Here 10 point defects in crystals that contain aluminium are listed with maximum gap near the Fermi level and maximum atomic spin moment. These values were calculated in CP2K with PBE. The crystal structures had been relaxed beforehand with PBEsol.

```
crystal     crystal structure                               defect  max. gap near the Fermi level (eV)  max. spin moment of an atom (μB)
Al2Ga3InN6               P3m1           Mn-doped, cell of 36 atoms                                 0.3                               3.8
AlAs              zinc blende  Al-on-As antisite, cell of 54 atoms                                 0.5                               0.7
Al3GaAs2P2                 Cm           Ti-doped, cell of 32 atoms                                 0.9                               1.0
AlGaO3                     Cm                             16.7% Pb                                 1.1                               0.4
AlBiO3                    R3c           Hg-doped, cell of 40 atoms                                 2.1                               0.2
Sc2AlGaO6                  R3           Pb-doped, cell of 40 atoms                                 2.3                               0.4
La2AlGaO6                I4/m           Zr-doped, cell of 40 atoms                                 3.0                               0.8
AlTlF4                 I4/mcm            O-doped, cell of 24 atoms                                 3.0                               0.5
YAlGaInO6                  R3           Mg-doped, cell of 40 atoms                                 3.1                               0.1
ScAlO3                    R32           Zn-doped, cell of 40 atoms                                 4.3                               0.1
```

The table shows a tendency. As the maximum gap near the Fermi level grows, the maximum atomic spin moment mostly falls. One exception is Zr-doped La2AlGaO6. Its maximum gap near the Fermi level of 3.0 eV exceeds the 1.1 eV of AlGaO3 with 16.7% Pb. Its maximum atomic spin moment, 0.8 μB, is nevertheless larger than the 0.4 μB of AlGaO3 with 16.7% Pb. Another departure from the tendency involves O-doped AlTlF4 and Hg-doped AlBiO3. Of the two, O-doped AlTlF4 has the larger maximum gap near the Fermi level (3.0 eV versus 2.1 eV). Its maximum atomic spin moment is larger, however, with 0.5 μB versus 0.2 μB for Hg-doped AlBiO3. The mean maximum gap near the Fermi level is 2.6 eV for crystals that contain oxygen. There are 6 of them. The remaining crystals average 1.2 eV.